Using VASP with PBE+D3(BJ), the gap between filled and empty levels, substitution energy and change in volume per atom were calculated for 18 selenium-doped crystals. The table shows the results.

| crystal | crystal structure | defect | gap between filled and empty levels (eV) | substitution energy (eV) | change in volume (%) |
|---|---|---|---|---|---|
| AgIO4 | I-42m | Se-doped, cell of 24 atoms | 0.00 | -1.10 | -3.10 |
| SiPCl | Cc | Se-doped, cell of 30 atoms | 0.00 | 0.88 | -2.77 |
| CdI2 | P6_3mc | Se-doped, cell of 24 atoms | 0.00 | 1.94 | -1.96 |
| ZrTiI2N2 | Pmm2 | Se-doped, cell of 24 atoms | 0.00 | 1.63 | -1.29 |
| Te | P3_121 | Se-doped, cell of 27 atoms | 0.04 | -0.01 | -1.26 |
| LuScBr2O2 | P4mm | Se-doped, cell of 24 atoms | 0.03 | 2.60 | -0.94 |
| Bi2Sb4Te9 | P-1 | Se-doped, cell of 30 atoms | 0.05 | -0.20 | -0.88 |
| ZrSiTe | P4/nmm | Se-doped, cell of 48 atoms | 0.03 | -0.78 | -0.81 |
| BiSb3Te5S | R3m | Se-doped, cell of 40 atoms | 0.30 | -0.18 | -0.64 |
| WMoP2Cl2 | P3m1 | Se-doped, cell of 24 atoms | 0.00 | 0.48 | -0.25 |
| Ti2BrN2Cl | R3m | Se-doped, cell of 24 atoms | 0.00 | 2.45 | -0.03 |
| HfCl4 | P2/c | Se-doped, cell of 30 atoms | 0.83 | 2.78 | 0.23 |
| Al3AsP2 | P3m1 | Se-doped, cell of 48 atoms | 0.00 | 0.72 | 0.50 |
| Sb2Te2S | R3m | Se-doped, cell of 35 atoms | 0.53 | 0.06 | 0.63 |
| ZrSnS4 | P-3m1 | Se-doped, cell of 36 atoms | 0.81 | 0.29 | 0.66 |
| BiSb3Te4S2 | R3m | Se-doped, cell of 30 atoms | 0.38 | 0.08 | 0.66 |
| SnS2 | P6_3mc | Se-doped, cell of 24 atoms | 0.99 | 0.29 | 1.01 |
| BiSBr | Pnma | Se-doped, cell of 24 atoms | 1.85 | 0.25 | 1.19 |

The change in volume per atom ranges from -3.10 % for Se-doped AgIO4 to 1.19 % for Se-doped BiSBr. A larger change in volume per atom mostly goes with a larger gap between filled and empty levels in this table. The tendency does not hold for Se-doped Ti2BrN2Cl and Se-doped Te: Se-doped Ti2BrN2Cl has the larger change in volume per atom, -0.03 % against -1.26 %, but a smaller gap between filled and empty levels, 0.00 eV against 0.04 eV.